### Films with (001) faces: band gap, ionisation energy and electron affinity

This update covers 9 films with (001) faces, with the band gap, ionisation energy and electron affinity of each calculated with PBE in GPAW. The crystal structures were relaxed beforehand with LDA.

| crystal | crystal structure | film | band gap (eV) | ionisation energy (eV) | electron affinity (eV) |
|---|---|---|---|---|---|
| ZrHfO4(001) | P2_1/c | 10.7 Å | 3.63 | 6.5 | 2.86 |
| MgO(001) | rock salt | 6.2 Å | 3.59 | 5.2 | 1.57 |
| SiO2(001) | P4_12_12 | 5.1 Å | 3.49 | 7.6 | 4.14 |
| Ta2O5(001) | C2/m | 13.8 Å | 2.19 | 6.4 | 4.18 |
| ZnSnO3(001) | C2/m | 5.8 Å | 2.03 | 7.6 | 5.54 |
| TiO2(001) | P4_2/mnm | 7.3 Å | 1.55 | 5.6 | 4.05 |
| PbS(001) | rock salt | 8.8 Å | 0.90 | 4.1 | 3.25 |
| FeS2(001) | – | 8 Å, S at the surface | 0.52 | 4.5 | 3.99 |
| Fe3Se2S4(001) | – | 8 Å, Se at the surface | 0.40 | 4.3 | 3.95 |

ZrHfO4(001) comes out on top for band gap with 3.63 eV, while Fe3Se2S4(001) sits at the bottom with 0.40 eV. Where the ionisation energy is higher, the band gap is usually larger too. ZnSnO3(001) and MgO(001) go against this. The ionisation energy of ZnSnO3(001) is higher (7.6 eV versus 5.2 eV), but its band gap, 2.03 eV, is smaller than the 3.59 eV of MgO(001). For the 3 crystals that contain sulfur, the band gap comes to 0.61 eV on average, against 2.75 eV for the remaining ones.